Crystals that contain nitrogen, calculated minimum direct gaps

The following values of minimum direct gaps were calculated for 14 crystals that contain nitrogen with PW91, using SIESTA. The calculations used structures previously relaxed with r2SCAN. No calculation is involved in the mean atomic mass, which is determined by the formula.

| crystal | structure | minimum direct gap (eV) | mean atomic mass (u) |
|---|---|---|---|
| LaHfNO2 | Pmma | 1.3 | 73 |
| LaHfNO2 | I2_12_12_1 | 2.6 | 73 |
| LaHfNO2 | Imma | 2.2 | 73 |
| TaNb5N6 | Cm | 0.7 | 61 |
| Hf3Si3N8 | Imm2 | 2.1 | 52 |
| YScInN3 | I4mm | 0.6 | 48 |
| ScGaInN3 | I4mm | 1.1 | 45 |
| InAlN2 | Pna2_1 | 1.7 | 42 |
| InAlN2 | I-42d | 1.6 | 42 |
| MgGa2N2F2 | F-43m | 0.3 | 33 |
| MgSc2N2F2 | F-43m | 2.2 | 26 |
| AlGaBN3 | P3m1 | 3.5 | 25 |
| B2PN | R3m | 1.6 | 17 |
| KNaH4N2 | Pm | 1.9 | 12 |

The mean atomic mass and the minimum direct gap show no clear relation in this table. The mean minimum direct gap is 2.3 eV among the 3 crystals that contain aluminium and 1.5 eV among the others. The largest minimum direct gap in the table belongs to AlGaBN3, at 3.5 eV. The smallest minimum direct gap belongs to MgGa2N2F2, at 0.3 eV.